### Computed volume per atom and formation energy in crystals of space group Amm2

Here you find 10 crystals of space group Amm2 with their volume per atom and formation energy, all calculated with PBE using Quantum ESPRESSO 7.5.

| crystal | volume per atom (Å³) | formation energy (eV/atom) |
|---|---|---|
| In4SbP3 | 28.84 | -0.1640 |
| W2Si3Ge | 14.10 | -0.2095 |
| Al3InSb2As2 | 28.14 | -0.2514 |
| Al3GaSb2As2 | 26.74 | -0.2783 |
| Al4SbAs3 | 25.13 | -0.3815 |
| Hf2Co3Si3Ge | 14.09 | -0.4547 |
| TaNb2N3 | 10.72 | -1.1205 |
| Zr3HfC3N | 12.72 | -1.1862 |
| ZrTi3S6O2 | 18.15 | -1.6238 |
| ScNbGe2O6 | 14.03 | -2.2209 |

No crystal in the table has a volume per atom above that of In4SbP3 (28.84 Å³) or below that of TaNb2N3 (10.72 Å³). Crystals with a higher formation energy mostly have a larger volume per atom as well. Compare W2Si3Ge with Al3GaSb2As2: with formation energy values of -0.2095 eV/atom and -0.2783 eV/atom, the formation energy of W2Si3Ge is higher. Its volume per atom, however, is smaller, at 14.10 Å³ against 26.74 Å³. Hf2Co3Si3Ge and ZrTi3S6O2 likewise go against the trend. I get -0.4547 eV/atom and -1.6238 eV/atom for the formation energy of Hf2Co3Si3Ge and ZrTi3S6O2, so Hf2Co3Si3Ge has the higher formation energy. Its volume per atom, however, is smaller: 14.09 Å³ for Hf2Co3Si3Ge and 18.15 Å³ for ZrTi3S6O2. A mean volume per atom of 27.21 Å³ holds for the 4 crystals that contain antimony, and one of 13.97 Å³ for all others.